Table of crystals of space group I4/mcm with their lattice parameter a and formation energy

Here we compare 6 crystals of space group I4/mcm by their lattice parameter a and formation energy. All values come from calculations with LAK in VASP.

| crystal | a (Å) | formation energy (eV/atom) |
|---|---|---|
| CaPbO3 | 5.8169 | -1.8848 |
| KHF2 | 5.5517 | -2.4761 |
| SrPbO3 | 5.9138 | -1.9730 |
| KHBr2 | 7.3294 | -1.2711 |
| BaPbO3 | 6.0847 | -1.9935 |
| KHCl2 | 6.8577 | -1.4944 |

In most cases, a crystal with a larger lattice parameter a also shows a higher formation energy. The tendency does not hold for BaPbO3 and CaPbO3. Although BaPbO3 has a larger lattice parameter a (6.0847 Å against 5.8169 Å), its formation energy is lower than that of CaPbO3 (-1.9935 eV/atom against -1.8848 eV/atom). The lattice parameter a ranges from 5.5517 Å for KHF2 to 7.3294 Å for KHBr2. Crystals that contain lead, 3 in this table, reach a mean lattice parameter a of 5.9385 Å, while the others average 6.5796 Å.